Point defects in crystals that contain nickel: distance to the site's neighbours, density of states near the Fermi level, substitution energy and change in volume per atom

The distance to the site's neighbours, density of states near the Fermi level, substitution energy and change in volume per atom given here for 15 point defects in crystals that contain nickel are computed values. They come from PBE calculations carried out with VASP.

```
crystal,crystal structure,defect,mean distance to neighbours (Å),DOS within 0.4 eV of the Fermi level (states/eV per atom),substitution energy (eV),change in volume (%)
ZrNi,Cmcm,"W-doped, cell of 24 atoms",2.599,0.90,1.7,-1.8
NiSi,Pnma,"Sn-doped, cell of 32 atoms",2.589,0.30,1.3,2.6
Al6Co2Ni3Ir,I4/mmm,"Cu-doped, cell of 24 atoms",2.533,0.51,0.9,0.6
CoNi3Si4,R3,"Ge-doped, cell of 32 atoms",2.613,0.36,0.8,0.9
TiCoNiSi3,R3m,"Mo-doped, −1% biaxial strain in the (0001) plane, cell of 24 atoms",2.597,0.27,0.6,-0.4
AlNiAg,I4mm,"Co-doped, cell of 27 atoms",2.410,0.43,0.6,-0.1
YNi2,cubic Laves,"Co-doped, cell of 24 atoms",2.527,0.77,0.5,-0.2
NiAsSe,P2_13,"Te-doped, cell of 24 atoms",2.564,0.50,0.4,1.7
CoNi3Si8,Pm-3m,"Mn-doped, cell of 24 atoms",2.317,0.27,0.3,-0.2
Co3NiSi8,Pm-3m,"Al-doped, cell of 24 atoms",2.381,0.31,0.0,0.9
GaNi,CsCl type,"Si-doped, cell of 32 atoms",2.424,0.46,0.0,-0.5
NiRu,R-3m,"Pt-doped, cell of 32 atoms",2.655,1.48,-0.2,1.1
Ni2CuSn,Amm2,"Ga-doped, cell of 32 atoms",2.616,0.60,-0.4,-1.5
NiRuSi4,P4/mmm,"Ir-doped, cell of 24 atoms",2.473,0.31,-0.7,0.5
LaNi2,cubic Laves,"Pt-doped, cell of 24 atoms",2.668,0.70,-1.3,1.5
```

No clear trend links the substitution energy to the density of states near the Fermi level here.